Calculated band gap and formation energy of crystals of space group C2 that contain nitrogen

Calculations with PBEsol in VASP 6.6.1 supply the band gap and formation energy of 18 crystals of space group C2 that contain nitrogen, and these values make up the table below.

```
crystal,band gap (eV),formation energy (eV/atom)
Si3Ge3N8,2.9,-0.668
Mg3Zn3Al4N8,1.9,-0.795
Hf3Ge3N8,1.7,-0.855
Y2Sc4AlIn3N10,1.2,-1.236
Y2ScAl2GaN6,1.0,-1.272
YSc2Al3N6,0.8,-1.529
Sc3InB2N6,0.7,-0.849
Ga3In2N5,0.6,-0.356
Sc6AlGaN8,0.4,-1.701
YSc2AlN4,0.3,-1.715
HfTaN2,0.0,-1.544
TaNb7C4N4,0.0,-0.828
TiMoN,0.0,-0.982
YScN2,0.0,-1.931
AlIn4As3N2,0.0,-0.178
TiMoN2,0.0,-1.167
NbW2CN2,0.0,-0.655
Ta3Nb3PN5,0.0,-1.119
```

- No clear tendency links the formation energy with the band gap in this set of crystals.
- For the 3 crystals that contain niobium, the mean band gap amounts to 0.0 eV, compared with 0.8 eV for the remainder of the table.
- The formation energy hardly distinguishes Si3Ge3N8 (−0.668 eV/atom) from NbW2CN2 (−0.655 eV/atom). The band gap, however, does: 2.9 eV for Si3Ge3N8, 0.0 eV for NbW2CN2.